# Sheets that contain tin: calculated layer spacing and band gap

The following table reports the layer spacing and band gap of 16 sheets that contain tin. All values were computed at the PBE+D3(BJ) level with Quantum ESPRESSO 7.5.

```
crystal                               form  layer spacing (Å)  band gap (eV)
Sn2BrN                            2 layers             10.922           0.39
SnO2                              2 layers              4.619           2.25
Sn4SeS7                           2 layers              5.833           1.28
BaSnF4                            2 layers             10.929           3.44
Sn2Pb2Se3S3                       2 layers              9.023           0.00
GeSnS4                            2 layers              5.780           0.86
CuSnO2                            2 layers              4.359           0.00
Sn4Te3SeS4                        2 layers              6.165           0.00
SnPbO2                            4 layers              4.907           0.79
Na2SnH6O6                         2 layers              4.560           3.68
GeSnSe4                           2 layers              5.919           0.00
SnTe2              turned 180°, Te over Sn              6.035           0.00
SnPbI4                            3 layers              6.991           2.04
SnS2                   parallel, S over Sn              5.942           1.34
GeSn3S8                           2 layers              5.806           1.13
SnSe2        parallel, Se over a deeper Se              5.959           0.62
```

The layer spacing is largest for BaSnF4 (10.929 Å) and smallest for CuSnO2 (4.359 Å). We find no systematic dependence of the layer spacing on the band gap among these crystals. Averaged over the 4 crystals that contain oxygen, the layer spacing is 4.611 Å, and over the others 7.109 Å.